# Results for crystals of space group R3: density, degree of spin polarisation near the Fermi level and lattice parameter a

I calculated the density, degree of spin polarisation near the Fermi level and lattice parameter a of 7 crystals of space group R3 with r2SCAN, using VASP, and the values are collected below.

```json
[
  {"crystal": "Co3RuSi3Ge", "density (g/cm³)": 7.7, "degree of spin polarisation (%)": 49.58, "a (Å)": 6.36},
  {"crystal": "TaV2MoO6", "density (g/cm³)": 7.4, "degree of spin polarisation (%)": 11.72, "a (Å)": 4.98},
  {"crystal": "ZnCuSn2O6", "density (g/cm³)": 6.8, "degree of spin polarisation (%)": 100.00, "a (Å)": 5.27},
  {"crystal": "Fe3TeO6", "density (g/cm³)": 5.8, "degree of spin polarisation (%)": 12.79, "a (Å)": 5.32},
  {"crystal": "ZnCuSi2O6", "density (g/cm³)": 5.2, "degree of spin polarisation (%)": 100.00, "a (Å)": 4.74},
  {"crystal": "Fe3SeO6", "density (g/cm³)": 5.1, "degree of spin polarisation (%)": 12.58, "a (Å)": 5.25},
  {"crystal": "Fe3SO6", "density (g/cm³)": 4.1, "degree of spin polarisation (%)": 91.95, "a (Å)": 5.24}
]
```

In the series Fe3SO6 91.95 %, Fe3SeO6 12.58 %, Fe3TeO6 12.79 %, where one element moves down a group, the degree of spin polarisation near the Fermi level does not change in one direction. Knowing the degree of spin polarisation near the Fermi level of a crystal here says little about its density.